For 8 films that contain beryllium I calculated the density of states near the Fermi level and work function with PBEsol, using GPAW, and collected the results below.

| crystal | crystal structure | film | DOS within 0.2 eV of the Fermi level (states/eV per atom) | work function (eV) |
|---|---|---|---|---|
| Hf3Be2Sn5(11-20) | – | 8 Å, Be at the surface | 0.717 | 4.2 |
| TiBe2Ni3(110) | – | 11 Å, Ti at the surface | 0.714 | 3.5 |
| VBeOs4Si2(110) | – | 8 Å, V at the surface | 0.698 | 4.9 |
| ZnBeFe2Ni2Si2(110) | – | 8 Å, Zn at the surface | 0.609 | 4.9 |
| ZrBeB(11-20) | – | 8 Å, Be at the surface | 0.490 | 3.8 |
| BeAu(001) | P2_13 | 4.7 Å | 0.378 | 4.8 |
| Be2GaNi3(110) | – | 11 Å, Ga at the surface | 0.370 | 4.2 |
| ZnBeHg2(001) | P2_1 | 18.8 Å | 0.304 | 4.6 |

Density of states near the Fermi level and work function show no clear connection in this set of crystals.